**Crystals that contain silicon: calculated minimum direct gap, mean nearest-neighbour distance and formation energy**

Using PBE as implemented in GPAW 26.7.0, we computed the minimum direct gap, mean nearest-neighbour distance and formation energy of 9 crystals that contain silicon. The table below summarizes these values. The mean atomic mass listed here is fixed by the formula and is therefore not an outcome of the calculations.

```
crystal    structure  mean atomic mass (u)  minimum direct gap (eV)  mean nearest-neighbour distance (Å)  formation energy (eV/atom)
SiGe3          P-6m2                  61.5                      0.2                                 2.44                       0.025
Cd4SiSnO8       P2/m                  51.7                      0.7                                 2.06                      -1.431
Si2Sn           Imm2                  58.3                      0.7                                 2.46                       0.122
ZrSi3C4         P3m1                  27.9                      0.9                                 1.94                      -0.083
Si5Ge           Imm2                  35.5                      1.1                                 2.38                       0.012
TiSi3C4        P-4m2                  22.5                      1.4                                 1.92                      -0.139
ZrSi7C8           Pm                  24.0                      1.7                                 1.91                      -0.128
Ti3Si3N8         P-6                  24.3                      2.1                                 1.80                      -1.066
Zr2SiGeO8        I-4                  34.3                      4.1                                 1.81                      -2.767
```

Crystals with a higher formation energy tend to have a larger mean nearest-neighbour distance as well. Compare ZrSi7C8 with Cd4SiSnO8. The formation energy is higher for ZrSi7C8 (-0.128 eV/atom against -1.431 eV/atom), but the mean nearest-neighbour distance of ZrSi7C8 is smaller (1.91 Å against 2.06 Å). Among these crystals, Si2Sn has the highest formation energy at 0.122 eV/atom, while Zr2SiGeO8 has the lowest at -2.767 eV/atom.